The band gaps given here for 6 crystals that contain bismuth are results of HSE03 calculations run in VASP 6.6.1. The geometries used here come from an earlier relaxation with PBE+D3(BJ). The mean atomic mass is not a result of the calculations but follows from the formula.

| crystal | mean atomic mass (u) | band gap (eV) |
|---|---|---|
| BiBr3 (P-31m) | 112.2 | 3.1 |
| Bi2O3 (Pccn) | 93.2 | 3.0 |
| Bi2SCl2O (P-4m2) | 89.5 | 1.9 |
| Bi2Sb2Te3S3 (R3m) | 114.0 | 0.6 |
| BiSbTe3 (R3m) | 142.7 | 0.2 |
| BiSbTe3 (C2/m) | 142.7 | 0.2 |

The mean atomic mass is almost equal for BiBr3 and Bi2Sb2Te3S3, at 112.2 u and 114.0 u. Their band gaps differ clearly, at 3.1 eV and 0.6 eV. Most crystals with a higher mean atomic mass show a smaller band gap. The tendency does not hold for BiBr3 and Bi2SCl2O. Although BiBr3 has a higher mean atomic mass, 112.2 u against 89.5 u, its band gap of 3.1 eV is larger than the 1.9 eV of Bi2SCl2O.